**Net spin moment per atom and formation energy of crystals that contain lithium, a worked exercise**

Consider the following 10 crystals that contain lithium. Their net spin moment per atom and formation energy were calculated using VASP 6.6.1 at the PBE level, and the results are given in the table. The mean atomic mass is not a result of the calculations. It follows directly from the chemical formula.

```
crystal,structure,net moment per atom (μB),mean atomic mass (u),formation energy (eV/atom)
LiScMn2O4,P4/mmm,0.8,28,-2.01
LiCr3Fe3P4,P-6m2,0.5,41,-0.55
LiAl2FeNi2,Pm,0.3,39,-0.34
LiCe2ZnIn2,P-6m2,0.3,97,-0.30
Li3Ti2SbO6,C2/m,0.2,28,-2.10
Li2CuW2O8,P-1,0.1,44,-1.96
LiCo6Ge6,P6/mmm,0.0,61,-0.26
Li7VAs4,C2/c,0.0,33,-0.66
CaLi3MnAs3,R-3,0.0,43,-0.59
LiNiPO4,R-3,0.0,23,-1.84
```

- No crystal in the table exceeds the formation energy of LiCo6Ge6, which is −0.26 eV/atom, and none falls below that of Li3Ti2SbO6, which is −2.10 eV/atom.
- The mean atomic mass and the formation energy broadly rise together: the crystals with a higher mean atomic mass are, for the most part, those with a higher formation energy.
- Compare Li2CuW2O8 with LiAl2FeNi2. The mean atomic mass of Li2CuW2O8 is higher (44 u against 39 u), while its formation energy is lower (−1.96 eV/atom against −0.34 eV/atom).
- Of the crystals listed, 4 contain oxygen. Their mean formation energy is −1.98 eV/atom, against −0.45 eV/atom for the others.